Below are calculated values of in-plane Young's modulus and minimum direct gap for 10 single layers. All calculations used PBEsol in Quantum ESPRESSO.

| crystal | in-plane Young's modulus (N/m) | minimum direct gap (eV) |
|---|---|---|
| InTe | 41.64 | 1.664 |
| BP | 135.46 | 0.866 |
| P | 54.26 | 0.693 |
| TiS2 | 80.61 | 0.431 |
| BAs | 118.45 | 0.748 |
| Ga2SeS | 77.00 | 2.370 |
| PbBr2 | 14.11 | 3.102 |
| WO2 | 246.50 | 1.955 |
| GaBCO | 241.17 | 1.347 |
| Tl2S | 13.53 | 1.475 |

Sorting by in-plane Young's modulus gives no clear ordering of the minimum direct gap. Of all entries, PbBr2 has the largest minimum direct gap (3.102 eV). The smallest belongs to TiS2 (0.431 eV).